This table holds calculated lattice parameter a and density for 15 crystals of space group I-4m2 that contain arsenic. The calculations used PET-OMat-S+D3(BJ) and were run in UPET. The mean atomic mass column is derived from the formulas, not from the calculations.

```
crystal     a (Å)  mean atomic mass (u)  density (g/cm³)
In5As4P     4.293                    90            5.372
AlIn4As5    4.257                    86            5.237
Ga3Sb2As    4.235                    88            5.451
GaIn2As3    4.216                    87            5.444
Ga3SbAs2    4.129                    80            5.352
AlGa2SbAs2  4.129                    73            4.898
Al3In2As5   4.128                    69            4.570
Al2InAs3    4.107                    66            4.440
AlGa2As3    4.018                    65            4.730
Al6GaAs7    4.012                    54            3.933
Ga3As2P     3.961                    65            4.911
In2BAs2P    3.883                    70            5.294
Al2InAs2N   3.805                    55            4.837
Ga3As2N     3.753                    62            5.573
AlGa2As2N   3.744                    55            4.944
```

The lattice parameter a and the mean atomic mass tend to move together in this set: crystals with a larger lattice parameter a usually have a higher mean atomic mass. Against this trend, AlGa2As3 has a mean atomic mass of 65 u, which is lower than the 70 u of In2BAs2P, although its lattice parameter a of 4.018 Å is larger than the 3.883 Å of In2BAs2P. The largest lattice parameter a in the table belongs to In5As4P (4.293 Å), the smallest to AlGa2As2N (3.744 Å).